Calculated maximum gap near the Fermi level and distance to the site's neighbours of point defects in crystals that contain carbon

This table gives the maximum gap near the Fermi level and distance to the site's neighbours of 11 point defects in crystals that contain carbon, as obtained from PBEsol calculations carried out in Quantum ESPRESSO 7.5.

```
crystal,crystal structure,defect,max. gap near the Fermi level (eV),mean distance to neighbours (Å)
SiCO4,P1,"B-doped, cell of 24 atoms",6.107,1.46
C,diamond,"N-doped, +0.5% biaxial strain in the (111) plane, cell of 32 atoms",3.403,1.59
CO2,P4_12_12,25% Sb,2.819,2.05
ZnCdC2O6,R-3,25% Ga,2.360,1.77
MgAl2C2,P-3m1,"Sn-doped, cell of 30 atoms",1.588,2.21
Si4GeC5,P3m1,"Sb-doped, cell of 40 atoms",1.539,2.06
SiC,wurtzite,"Ge-doped, cell of 36 atoms",1.508,2.18
Si4SnC5,Cm,"N-doped, cell of 30 atoms",1.151,1.83
TiSiC2,P3m1,"As-doped, cell of 48 atoms",0.963,2.34
VAlC2,P6_3mc,"Si-doped, cell of 32 atoms",0.458,1.89
SnC,zinc blende,"Ge-doped, cell of 32 atoms",0.286,2.47
```

The maximum gap near the Fermi level ranges from 0.286 eV for Ge-doped SnC to 6.107 eV for B-doped SiCO4. In most cases, a larger maximum gap near the Fermi level goes together with a smaller distance to the site's neighbours. A comparison of Sn-doped MgAl2C2 with Si-doped VAlC2 runs against this tendency: Sn-doped MgAl2C2 has a larger maximum gap near the Fermi level (1.588 eV against 0.458 eV), and yet its distance to the site's neighbours, 2.21 Å, is larger than the 1.89 Å of Si-doped VAlC2. The comparison of CO2 with 25% Sb with N-doped Si4SnC5 gives a further counterexample. The maximum gap near the Fermi level is larger for CO2 with 25% Sb (2.819 eV) than for N-doped Si4SnC5 (1.151 eV), while the distance to the site's neighbours is larger for CO2 with 25% Sb (2.05 Å) than for N-doped Si4SnC5 (1.83 Å). The 3 crystals that contain oxygen have a mean maximum gap near the Fermi level of 3.762 eV, compared with 1.362 eV for the remaining crystals.